The table lists the defect formation energy, maximum shift of a host atom and outward shift of the neighbours of 15 point defects in crystals that contain aluminium, as calculated with MACE-MPA-0 in MACE.

| crystal | crystal structure | defect | defect formation energy (eV) | max. shift of a host atom (Å) | mean outward shift of neighbours (Å) |
|---|---|---|---|---|---|
| V3Al2WC2 | P3m1 | W-on-Al antisite (next to 6 Al and 6 V), cell of 32 atoms | 0.95 | 0.038 | -0.01 |
| InAlN2 | Cm | In vacancy (site 1 of 3), cell of 35 atoms | 4.82 | 0.330 | 0.14 |
| LuAlO3 | Cm | Al vacancy (4-fold site), cell of 29 atoms | 11.61 | 0.258 | 0.19 |
| AlP | I-4m2 | Al vacancy, −2% biaxial strain in the (001) plane, cell of 31 atoms | 3.32 | 0.158 | -0.15 |
| SrAl2B2O7 | R32 | B vacancy, cell of 35 atoms | 10.13 | 0.550 | 0.05 |
| Al4CuRu | P4/mmm | Cu-on-Ru antisite, cell of 24 atoms | 0.58 | 0.025 | 0.02 |
| AlBSb2 | R3m | Al vacancy, cell of 27 atoms | 0.26 | 0.458 | -0.30 |
| LiAlS2 | P3m1 | Al vacancy, cell of 35 atoms | 2.77 | 1.595 | 0.15 |
| AlIn2Cu3O6 | P-3m1 | Cu-on-Al antisite, cell of 48 atoms | 5.38 | 0.155 | 0.14 |
| Be2Al3GaO8 | Pm | Al vacancy (site 1 of 3), cell of 41 atoms | 11.59 | 0.318 | 0.15 |
| Al3Ni2Cu | P4mm | Ni-on-Cu antisite, cell of 24 atoms | -0.51 | 0.082 | -0.01 |
| TaNbAl6 | P4/mmm | Al vacancy (next to 8 Al, 2 Nb and 2 Ta), cell of 31 atoms | 2.16 | 0.105 | -0.04 |
| AlInSbAs | P3m1 | In vacancy, cell of 35 atoms | 1.68 | 0.279 | -0.26 |
| AlGa3O6 | R3 | Al-on-Ga antisite (site 1 of 3), cell of 40 atoms | -2.81 | 0.072 | -0.06 |
| LiAlCo4Se8 | F-43m | Se vacancy (next to 1 Al and 3 Co), cell of 27 atoms | 2.78 | 0.241 | 0.18 |

Of all entries, the Al vacancy in LuAlO3 has the largest outward shift of the neighbours, at 0.19 Å, while the Al vacancy in AlBSb2 has the smallest, at -0.30 Å. A tendency is seen for the defect formation energy to rise with the outward shift of the neighbours: a larger outward shift of the neighbours mostly goes with a higher defect formation energy. One exception is given by the Cu-on-Ru antisite in Al4CuRu, whose outward shift of the neighbours (0.02 Å) is larger than that of the Al vacancy in AlP (-0.15 Å) while its defect formation energy (0.58 eV) is lower than that of the Al vacancy in AlP (3.32 eV). The Ni-on-Cu antisite in Al3Ni2Cu and the In vacancy in AlInSbAs also depart from the tendency. Although a larger outward shift of the neighbours is obtained for the Ni-on-Cu antisite in Al3Ni2Cu (-0.01 Å, compared with -0.26 Å for the In vacancy in AlInSbAs), its defect formation energy of -0.51 eV is lower than the 1.68 eV found for the In vacancy in AlInSbAs. The defects are taken as neutral, and their energies refer to atoms exchanged with the pure elements.